For 12 point defects in crystals that contain vanadium I calculated the distance to the site's neighbours and density of states near the Fermi level with r2SCAN, running the calculations in the unnamed code. The table lists the results.

```
crystal	crystal structure	defect	mean distance to neighbours (Å)	DOS within 0.4 eV of the Fermi level (states/eV per atom)
V3Pt	Pm-3n	4.17% Hf	2.8518	1.1
V3Ge	Pm-3n	Mn-doped, cell of 32 atoms	2.7285	1.1
V3Co	Pm-3n	W-doped, cell of 32 atoms	2.7087	1.0
VIr	P4/mmm	Co-doped, cell of 32 atoms	2.6230	1.0
TaV2	cubic Laves	Ti-doped, cell of 24 atoms	2.5791	1.4
VSiC2	P3m1	12.5% Bi	2.3011	0.4
V2W2MoC3N2	Cm	11.1% S	2.2725	0.2
TiV7Al4C4	Pm	14.3% Nb	2.1473	0.5
Ta2VN3	P3	8.33% Ti	2.1416	0.2
VMoC	I-4m2	25% W	2.0621	0.7
VO2	Pnma	Cr-doped, cell of 24 atoms	1.9507	0.3
NbVO4	I4_1md	25% W	1.9397	0.2
```

As a rule, the density of states near the Fermi level is higher where the distance to the site's neighbours is larger, though not in every case. Compare V2W2MoC3N2 with 11.1% S with VMoC with 25% W. With 2.2725 Å against 2.0621 Å, V2W2MoC3N2 with 11.1% S has a larger distance to the site's neighbours, yet its density of states near the Fermi level of 0.2 states/eV per atom is lower than the 0.7 states/eV per atom of VMoC with 25% W.

I see the same kind of exception for W-doped V3Co and Ti-doped TaV2. With 2.7087 Å, W-doped V3Co has a larger distance to the site's neighbours than Ti-doped TaV2 with 2.5791 Å, but its density of states near the Fermi level of 1.0 states/eV per atom is lower than the 1.4 states/eV per atom of Ti-doped TaV2. I find the largest distance to the site's neighbours for V3Pt with 4.17% Hf (2.8518 Å) and the smallest distance to the site's neighbours for NbVO4 with 25% W (1.9397 Å).